**Computed mean nearest-neighbour distance and density, crystals with the cubic perovskite structure that contain oxygen**

This table holds mean nearest-neighbour distance and density of 10 crystals with the cubic perovskite structure that contain oxygen, all worked out by calculation in SIESTA with AM05.

\begin{tabular}{lrr}
\hline
crystal & mean nearest-neighbour distance (Å) & density (g/cm³) \\
\hline
CaTiO3 & 2.0823 & 3.968 \\
SrTiO3 & 2.1140 & 5.118 \\
PbTiO3 & 2.1308 & 8.256 \\
AgNbO3 & 2.1433 & 6.659 \\
BaTiO3 & 2.1549 & 6.141 \\
AgSbO3 & 2.1634 & 7.226 \\
MgHfO3 & 2.1919 & 6.276 \\
SrHfO3 & 2.2250 & 7.515 \\
SnPbO3 & 2.2271 & 8.921 \\
BaPbO3 & 2.3458 & 8.014 \\
\hline
\end{tabular}

The smallest mean nearest-neighbour distance is that of CaTiO3, 2.0823 Å. The largest is that of BaPbO3, 2.3458 Å. On the whole, the mean nearest-neighbour distance is larger where the density is higher. PbTiO3 and MgHfO3 are an exception. The density of PbTiO3, 8.256 g/cm³, exceeds that of MgHfO3, 6.276 g/cm³, yet the mean nearest-neighbour distance of PbTiO3 is smaller: 2.1308 Å against 2.1919 Å. Along CaTiO3 2.0823 Å, SrTiO3 2.1140 Å, BaTiO3 2.1549 Å only one element changes, moving down its group. Each step raises the mean nearest-neighbour distance.